Mean nearest-neighbour distance and minimum direct gap in a set of crystals of space group Pm

The following table holds calculated values. It gives the mean nearest-neighbour distance and minimum direct gap for 13 crystals of space group Pm. The calculations used PBE+D3(BJ) in the unnamed code. Calculations of this kind do not show whether these crystals can be made. Some of them exist only on paper.

| crystal | mean nearest-neighbour distance (Å) | minimum direct gap (eV) |
|---|---|---|
| BiSb3Te3Se3 | 2.93 | 0.236 |
| Sb4Te2SeS3 | 2.78 | 0.202 |
| Sn4Se3S5 | 2.62 | 0.897 |
| Sn2SeS3 | 2.61 | 0.807 |
| In8Se5S3 | 2.59 | 0.523 |
| Mo4Te3Se5 | 2.57 | 0.859 |
| Mo4Se7S | 2.49 | 1.055 |
| WSeS | 2.45 | 1.158 |
| WMo3Se2S6 | 2.42 | 1.313 |
| Ga8Se5S3 | 2.40 | 1.104 |
| Al8Se5S3 | 2.38 | 1.197 |
| CdSnO2 | 2.16 | 0.974 |
| ZnSnO2 | 2.04 | 1.206 |

As a rule, a larger minimum direct gap goes with a smaller mean nearest-neighbour distance in this table. WSeS and CdSnO2 go against this tendency. The minimum direct gap of WSeS is larger, at 1.158 eV against 0.974 eV. Yet its mean nearest-neighbour distance is larger, at 2.45 Å against 2.16 Å. Sn4Se3S5 and In8Se5S3 form another exception. Sn4Se3S5 has the larger minimum direct gap, at 0.897 eV against 0.523 eV. Yet its mean nearest-neighbour distance is larger, at 2.62 Å against 2.59 Å.